The table lists the defect formation energy, outward shift of the neighbours and maximum shift of a host atom of 8 point defects in crystals that contain boron, calculated with SevenNet-0 in SevenNet 0.13.0.

| crystal | crystal structure | defect | defect formation energy (eV) | mean outward shift of neighbours (Å) | max. shift of a host atom (Å) |
|---|---|---|---|---|---|
| CaB6 | Pm-3m | Ca vacancy, cell of 55 atoms | 0.5 | 0.006 | 0.008 |
| BP | wurtzite | B-on-P antisite, cell of 36 atoms | 1.0 | -0.114 | 0.130 |
| GaB6As | C2 | B vacancy (site 3 of 12), cell of 31 atoms | 2.2 | -0.070 | 0.301 |
| CsBe2BO3F2 | R32 | F vacancy, cell of 35 atoms | 4.7 | 0.525 | 0.525 |
| KBe2BO3F2 | R32 | F vacancy, cell of 35 atoms | 4.9 | 0.540 | 0.540 |
| ReB2 | P6_3/mmc | B-on-Re antisite, cell of 54 atoms | 5.7 | 0.019 | 0.210 |
| AlBN2 | P-4m2 | B vacancy, cell of 63 atoms | 6.0 | 0.483 | 0.488 |
| TaB | rock salt | Ta vacancy, cell of 31 atoms | 6.4 | -0.115 | 0.115 |

No consistent pattern links the maximum shift of a host atom to the defect formation energy in these data. The defect formation energy ranges from 0.5 eV for the Ca vacancy in CaB6 to 6.4 eV for the Ta vacancy in TaB.

Each defect is neutral, and its energy is given for exchange of atoms with the pure elements.